**Computed distance to the site's neighbours, maximum gap near the Fermi level and substitution energy for bromine-doped crystals**

Calculations with PBE+D3(BJ) in VASP give the distance to the site's neighbours, maximum gap near the Fermi level and substitution energy of 16 bromine-doped crystals, collected in the table.

```
crystal    crystal structure                                                              defect  mean distance to neighbours (Å)  max. gap near the Fermi level (eV)  substitution energy (eV)
BiSbTe2Se                R3m                                          Br-doped, cell of 30 atoms                           3.0678                               0.206                    -0.263
SnSeS                   P3m1                                          Br-doped, cell of 27 atoms                           2.8978                               0.766                    -0.187
Ga2TeSe                P-6m2                                          Br-doped, cell of 32 atoms                           2.6724                               0.226                    -0.146
ZrS2               CdI2 type                                          Br-doped, cell of 27 atoms                           2.8020                               0.817                    -0.052
ZrNCl                   R-3m                                          Br-doped, cell of 24 atoms                           3.0348                               1.718                     0.340
Se                    P3_121                                          Br-doped, cell of 27 atoms                           2.6935                               0.226                     0.466
Mo2TeSe3                P3m1  Br-doped, −3% biaxial strain in the (0001) plane, cell of 24 atoms                           2.6000                               0.327                     0.990
WMo3Se7S                P3m1                                          Br-doped, cell of 36 atoms                           2.6241                               0.486                     1.022
WMoSeS3                   Pm                                          Br-doped, cell of 24 atoms                           2.6295                               0.609                     1.055
WMoTe2Se2               P3m1                                          Br-doped, cell of 24 atoms                           2.6202                               0.512                     1.100
WMo2Se3S3                 Cm                                          Br-doped, cell of 27 atoms                           2.6055                               0.611                     1.132
WSeS                   P-6m2                                          Br-doped, cell of 24 atoms                           2.6269                               0.399                     1.163
WMoSe4                 P-3m1                                          Br-doped, cell of 36 atoms                           2.6308                               0.423                     1.284
WSe2                P6_3/mmc                                          Br-doped, cell of 24 atoms                           2.6250                               0.644                     1.324
WMoSe2S2               P-6m2                                          Br-doped, cell of 24 atoms                           2.6479                               0.527                     1.894
PtO2               CdI2 type                                          Br-doped, cell of 27 atoms                           2.4660                               0.734                     2.025
```

With 3.0678 Å, Br-doped BiSbTe2Se shows the largest distance to the site's neighbours. Br-doped PtO2 shows the smallest, with 2.4660 Å. In most cases, the substitution energy is lower where the distance to the site's neighbours is larger. Compared with Br-doped Mo2TeSe3, Br-doped WMoSe2S2 has a larger distance to the site's neighbours, 2.6479 Å against 2.6000 Å, and nevertheless a higher substitution energy, 1.894 eV against 0.990 eV. For the 8 crystals that contain tungsten, the distance to the site's neighbours averages 2.6262 Å, compared with 2.7793 Å for the rest.